For 13 crystals of three elements, the effective hole mass and band gap were calculated with revPBE+D3(BJ) in CP2K 2026.2. The results are given below. The crystal structures were relaxed with PBEsol before these calculations.

\begin{tabular}{lrrr}
\hline
crystal & structure & hole mass (mₑ) & band gap (eV) \\
\hline
GaInN2 & Cm & 0.20 & 0.569 \\
Al5SbAs4 & R3m & 0.29 & 0.697 \\
Lu2ZnO4 & I4/mmm & 0.70 & 0.750 \\
Al4Sb3As & P-43m & 0.18 & 0.826 \\
Ge3SnO8 & Cmmm & 1.46 & 1.047 \\
SrGa2As2 & P2\_1/c & 0.58 & 1.051 \\
Cs3Sb2Cl9 & P321 & 0.91 & 2.192 \\
SrSiN2 & Cmce & 0.89 & 2.787 \\
SiGeO4 & I4\_1md & 1.34 & 2.938 \\
Lu2MgO4 & I4/mmm & 1.33 & 3.424 \\
SrSeO3 & P2\_1/m & 1.94 & 3.689 \\
LaLuO3 & R-3c & 0.93 & 4.022 \\
SrSO3 & P2\_1/m & 2.24 & 4.450 \\
\hline
\end{tabular}

Ranked by band gap, the crystals largely follow the same ranking in effective hole mass, but the match is not exact. One exception is SrSiN2 compared with Ge3SnO8. Its band gap of 2.787 eV exceeds the 1.047 eV of Ge3SnO8, while its effective hole mass of 0.89 mₑ is smaller than the 1.46 mₑ of Ge3SnO8. SrSO3 shows the largest effective hole mass in the table (2.24 mₑ). The smallest effective hole mass belongs to Al4Sb3As (0.18 mₑ).